In the following table you will find 14 crystals of space group P4/mmm together with their Fermi velocity and formation energy. All of these numbers were calculated with LAK in VASP 6.6.1.

```
crystal  mean Fermi velocity (×10⁵ m/s)  formation energy (eV/atom)
ZrHfN2                            9.997                      −1.810
HfTiCN                            7.199                      −1.461
HfTaC2                            8.921                      −0.900
TiTaC2                            7.544                      −0.885
ZrTaC2                            8.306                      −0.823
HfGeN2                            7.398                      −0.450
ZrHfB2                            6.898                      −0.383
VGa                               4.095                      −0.261
NbPtMo2                           4.955                      −0.166
NbCu2Pt                           3.687                      −0.059
BaMg2Pb                           5.645                      −0.046
NiPt2Ru                           3.128                       0.064
InBiN2                            6.933                       0.588
GaAuRe2                           4.562                       0.591
```

The formation energy ranges from −1.810 eV/atom for ZrHfN2 to 0.591 eV/atom for GaAuRe2. On the whole, the Fermi velocity is lower where the formation energy is higher, though not in every case. InBiN2 and VGa go against this: with 0.588 eV/atom against −0.261 eV/atom, InBiN2 has the higher formation energy, while its Fermi velocity (6.933 ×10⁵ m/s) is higher than that of VGa (4.095 ×10⁵ m/s). If I take the 5 crystals that contain hafnium, their formation energies average −1.001 eV/atom. For the rest of the table the average is −0.111 eV/atom. The series TiTaC2 −0.885 eV/atom, ZrTaC2 −0.823 eV/atom, HfTaC2 −0.900 eV/atom differs in a single element, taken from successive rows of one group, yet the formation energy does not move steadily one way.